# Calculated volume per atom and density of crystals of space group R3m that contain sulfur

Please find below the volume per atom and density of 11 crystals of space group R3m that contain sulfur, which I calculated with PET-OMat-S+D3(BJ) in UPET. The column for mean atomic mass requires no calculation, since it follows from the formula.

```
crystal      volume per atom (Å³)  mean atomic mass (u)  density (g/cm³)
KNbS3                        23.4                  45.6            3.233
Rb2SI3Br3                    35.1                  91.5            4.330
CdS                          25.2                  72.2            4.756
BiSbSe2S                     26.5                 104.1            6.531
Zn2SeS                       21.0                  60.4            4.774
BeCdSeS                      20.7                  58.1            4.669
HgS                          26.0                 116.3            7.438
ZnS                          19.5                  48.7            4.156
Tl8Te2SeC4S                  25.2                 128.1            8.454
TaCu3Se3S                    21.1                  80.1            6.312
Zn3Cd2S5                     21.6                  58.1            4.459
```

There is a general tendency for the volume per atom to be larger where the mean atomic mass is higher. An exception can be seen in Zn2SeS, whose mean atomic mass (60.4 u) is higher than that of KNbS3 (45.6 u), while its volume per atom (21.0 Å³) is smaller than that of KNbS3 (23.4 Å³). For ZnS 19.5 Å³, CdS 25.2 Å³, HgS 26.0 Å³, in which one element is replaced by the next one down its group, the volume per atom rises each time. Of the crystals in the table, 3 contain zinc. Their mean volume per atom is 20.7 Å³, while that of the others is 25.4 Å³. In the table, Rb2SI3Br3 has the largest volume per atom and ZnS the smallest volume per atom, with values of 35.1 Å³ and 19.5 Å³ respectively.